# Computed maximum zone-centre phonon frequency without LO shift and minimum direct gap for crystals that contain arsenic

For 10 crystals that contain arsenic, the table gives the maximum zone-centre phonon frequency without LO shift and minimum direct gap obtained from PBE+D3 calculations in SIESTA 5.4.2.

| crystal | max. phonon at Γ, no LO shift (cm⁻¹) | minimum direct gap (eV) |
|---|---|---|
| Mg3AsP (Pmm2) | 369.9 | 1.22 |
| AlGaSbAs (P3m1) | 323.6 | 0.28 |
| AlAs (zinc blende) | 358.8 | 1.99 |
| CaCd2As2 (P-3m1) | 193.6 | 0.40 |
| Ca2AsCl (P3m1) | 253.6 | 2.00 |
| Li4AsH (I4_1/a) | 1013.7 | 1.32 |
| Al2GaAsP2 (I-4m2) | 439.4 | 1.72 |
| As2IBrO2 (P4mm) | 459.1 | 1.07 |
| Al2InAsP2 (I-4m2) | 421.4 | 1.80 |
| Ga2AsP (P3m1) | 351.1 | 0.81 |

For these crystals, knowing the maximum zone-centre phonon frequency without LO shift says little about the minimum direct gap. At 1013.7 cm⁻¹, the maximum zone-centre phonon frequency without LO shift of Li4AsH is the highest in the set. That of CaCd2As2, 193.6 cm⁻¹, is the lowest.